For 14 point defects in crystals that contain germanium I calculated the defect formation energy, outward shift of the neighbours and maximum shift of a host atom with SevenNet-0, running the calculations in SevenNet. The results are in the table that follows.

```
crystal    crystal structure                                                             defect  defect formation energy (eV)  mean outward shift of neighbours (Å)  max. shift of a host atom (Å)
GeC7                   P-43m                 C vacancy (next to 3 C and 1 Ge), cell of 31 atoms                           0.1                                 -0.09                            0.7
GeSn                    P3m1                        Sn vacancy (next to 4 Sn), cell of 31 atoms                           0.4                                 -0.48                            0.5
Ge3Sn                 P6_3mc                                       Sn vacancy, cell of 31 atoms                           1.2                                 -0.41                            0.4
Si6GeC5                   Cm                         Si vacancy (site 4 of 6), cell of 23 atoms                           1.1                                  0.14                            0.4
SiGe                    C2/m                         Si vacancy (site 2 of 3), cell of 35 atoms                           2.1                                 -0.23                            0.4
Si5GeN8                  I-4                N vacancy (next to 1 Ge and 2 Si), cell of 27 atoms                           3.6                                 -0.10                            0.3
Si3Ge                    R3m               Si vacancy (next to 3 Ge and 1 Si), cell of 27 atoms                           1.5                                 -0.22                            0.3
SiGeO4                  Cmmm                                       Si vacancy, cell of 23 atoms                          14.5                                  0.13                            0.2
Co4Si3Ge                  R3  Si-on-Co antisite (next to 6 Co, 1 Ge and 6 Si), cell of 32 atoms                           2.4                                  0.03                            0.2
Ge3N4                 P6_3/m                          N vacancy (site 1 of 2), cell of 27 atoms                           2.1                                 -0.16                            0.2
Mg4SiGe               P4/mmm                                Mg-on-Si antisite, cell of 24 atoms                           1.8                                  0.14                            0.1
Si3Ge3Sn2                 Pm                  Ge-on-Sn antisite (site 1 of 2), cell of 32 atoms                          -0.3                                 -0.13                            0.1
Si3Ge7                   R3m                  Ge-on-Si antisite (site 3 of 3), cell of 40 atoms                           0.0                                  0.04                            0.1
Si7Ge                  P-43m                                Si-on-Ge antisite, cell of 32 atoms                           0.0                                 -0.05                            0.0
```

There is no clear tendency linking the defect formation energies and the maximum shifts of a host atom of these crystals. The highest defect formation energy in the table belongs to the Si vacancy in SiGeO4, at 14.5 eV, and the lowest to the Ge-on-Sn antisite in Si3Ge3Sn2, at -0.3 eV. I treat the defects as neutral and give their energies for exchange of atoms with the pure elements.